Density, volume per atom and density of states near the Fermi level of crystals that contain hafnium

This entry holds the density, volume per atom and density of states near the Fermi level of 11 crystals that contain hafnium, as calculated with r2SCAN in the unnamed code. The mean atomic mass column comes from the formulas, not from the calculations.

```
crystal    structure  density (g/cm³)  mean atomic mass (u)  volume per atom (Å³)  DOS within 0.2 eV of the Fermi level (states/eV per atom)
HfTi3CN3         R3m            7.638                  47.0                 10.22                                                      0.350
ZrHfTi2N4       Pmm2            8.184                  52.7                 10.69                                                      0.281
HfNbMo2N4     P4/mmm           10.115                  64.9                 10.66                                                      0.587
Zr2HfC2N        P3m1            8.771                  66.5                 12.59                                                      0.160
Hf2Nb3N5        R-3m           10.566                  70.6                 11.09                                                      0.387
HfNbSi2         Immm            8.208                  81.9                 16.57                                                      0.378
HfB        rock salt           11.190                  94.7                 14.05                                                      0.514
HfMo2N          Cmmm           10.987                  96.1                 14.52                                                      0.721
HfSi            Cmmm            9.796                 103.3                 17.51                                                      0.419
HfGe            Cmcm           11.510                 125.6                 18.11                                                      0.326
Hf4BiAsP2      P-6m2           11.024                 132.5                 19.96                                                      0.215
```

Hf4BiAsP2 has the largest volume per atom here, at 19.96 Å³, and HfTi3CN3 the smallest, at 10.22 Å³. There is a tendency for mean atomic mass and volume per atom to go up together, with some exceptions.

For HfNbMo2N4 and ZrHfTi2N4 the order is different: HfNbMo2N4 has the higher mean atomic mass (64.9 u versus 52.7 u), while its volume per atom (10.66 Å³) is smaller than that of ZrHfTi2N4 (10.69 Å³). Averaged over the 6 crystals that contain nitrogen, the volume per atom is 11.63 Å³. For the rest it is 17.24 Å³.